I ran PBE calculations in VASP for 13 crystals that contain tungsten, and the table collects the resulting mean nearest-neighbour distance, density and formation energy. The mean atomic mass in the table follows from the formula alone, not from any calculation.

```json
[
  {"crystal": "Li4WO4", "structure": "I4/m", "mean atomic mass (u)": 31, "mean nearest-neighbour distance (Å)": 1.92, "density (g/cm³)": 4.86, "formation energy (eV/atom)": -1.962},
  {"crystal": "TiAl6W", "structure": "C2/m", "mean atomic mass (u)": 49, "mean nearest-neighbour distance (Å)": 2.70, "density (g/cm³)": 5.30, "formation energy (eV/atom)": -0.293},
  {"crystal": "MgW2P2O10", "structure": "P1", "mean atomic mass (u)": 41, "mean nearest-neighbour distance (Å)": 1.67, "density (g/cm³)": 5.30, "formation energy (eV/atom)": -2.029},
  {"crystal": "WTeO6", "structure": "P4/mmm", "mean atomic mass (u)": 51, "mean nearest-neighbour distance (Å)": 1.91, "density (g/cm³)": 6.04, "formation energy (eV/atom)": -1.403},
  {"crystal": "AlCuW2O8", "structure": "P2", "mean atomic mass (u)": 49, "mean nearest-neighbour distance (Å)": 1.89, "density (g/cm³)": 7.57, "formation energy (eV/atom)": -2.042},
  {"crystal": "ZrTiW2Si4", "structure": "Pm", "mean atomic mass (u)": 77, "mean nearest-neighbour distance (Å)": 2.53, "density (g/cm³)": 8.44, "formation energy (eV/atom)": -0.363},
  {"crystal": "WO2", "structure": "rutile", "mean atomic mass (u)": 72, "mean nearest-neighbour distance (Å)": 1.98, "density (g/cm³)": 10.55, "formation energy (eV/atom)": -1.859},
  {"crystal": "ZrHfW2Mo2", "structure": "Imm2", "mean atomic mass (u)": 138, "mean nearest-neighbour distance (Å)": 2.84, "density (g/cm³)": 12.47, "formation energy (eV/atom)": -0.154},
  {"crystal": "NbW3C4", "structure": "Imm2", "mean atomic mass (u)": 87, "mean nearest-neighbour distance (Å)": 2.20, "density (g/cm³)": 13.32, "formation energy (eV/atom)": -0.196},
  {"crystal": "Hf3WC4", "structure": "R-3m", "mean atomic mass (u)": 96, "mean nearest-neighbour distance (Å)": 2.27, "density (g/cm³)": 13.35, "formation energy (eV/atom)": -0.757},
  {"crystal": "KW3", "structure": "Fm-3m", "mean atomic mass (u)": 148, "mean nearest-neighbour distance (Å)": 2.86, "density (g/cm³)": 13.59, "formation energy (eV/atom)": 1.765},
  {"crystal": "TiW2", "structure": "Fmmm", "mean atomic mass (u)": 139, "mean nearest-neighbour distance (Å)": 2.74, "density (g/cm³)": 14.22, "formation energy (eV/atom)": -0.022},
  {"crystal": "Ta4WC5", "structure": "R-3m", "mean atomic mass (u)": 97, "mean nearest-neighbour distance (Å)": 2.22, "density (g/cm³)": 14.51, "formation energy (eV/atom)": -0.468}
]
```

The mean nearest-neighbour distances range from 1.67 Å for MgW2P2O10 up to 2.86 Å for KW3. The mean nearest-neighbour distance and the formation energy largely move in step: the larger the one, the higher the other, as a rule. ZrTiW2Si4 and NbW3C4 break the pattern. With 2.53 Å, ZrTiW2Si4 has the larger mean nearest-neighbour distance (against 2.20 Å for NbW3C4), while its formation energy of -0.363 eV/atom is lower than the -0.196 eV/atom of NbW3C4. For ZrHfW2Mo2 and KW3, the mean nearest-neighbour distances of 2.84 Å and 2.86 Å are practically the same, while the formation energies of -0.154 eV/atom and 1.765 eV/atom differ clearly.